The table below holds 9 crystals of space group R3m that contain sulfur. Its columns give the minimum direct gaps. The values come from calculations with HSE03 in VASP. Structure relaxation was done separately, with PBEsol. The mean atomic mass follows from the formula, not from the calculations.

\begin{tabular}{lrr}
\hline
crystal & minimum direct gap (eV) & mean atomic mass (u) \\
\hline
Zn3Cd2S5 & 2.39 & 58.1 \\
SnPb4TeS4 & 0.49 & 120.3 \\
CdPbSeS & 1.37 & 107.7 \\
MgCdS2 & 2.80 & 50.2 \\
BaTiS3 & 1.36 & 56.3 \\
Cd2SnPb2S5 & 0.97 & 91.8 \\
CdHgS2 & 0.96 & 94.3 \\
CdZnS2 & 2.30 & 60.5 \\
CdHgSeS & 0.60 & 106.0 \\
\hline
\end{tabular}

- Of all crystals in the table, MgCdS2 has the largest minimum direct gap, at 2.80 eV. The smallest minimum direct gap belongs to SnPb4TeS4, at 0.49 eV.
- Look at the minimum direct gap and the mean atomic mass side by side. Where the minimum direct gap is larger, the mean atomic mass is mostly lower.
- Compare CdPbSeS with Cd2SnPb2S5. The minimum direct gap of CdPbSeS is larger, 1.37 eV against 0.97 eV. But the mean atomic mass of CdPbSeS is higher, 107.7 u against 91.8 u.
- The 3 crystals that contain lead have a mean minimum direct gap of 0.94 eV. The others have a mean of 1.73 eV.
- The minimum direct gap of CdPbSeS is 1.37 eV, and that of BaTiS3 is 1.36 eV. These are close. The mean atomic mass is not: 107.7 u for CdPbSeS, 56.3 u for BaTiS3.

Calculations of this kind do not show whether all of these crystals can be made. Some of them exist only on paper.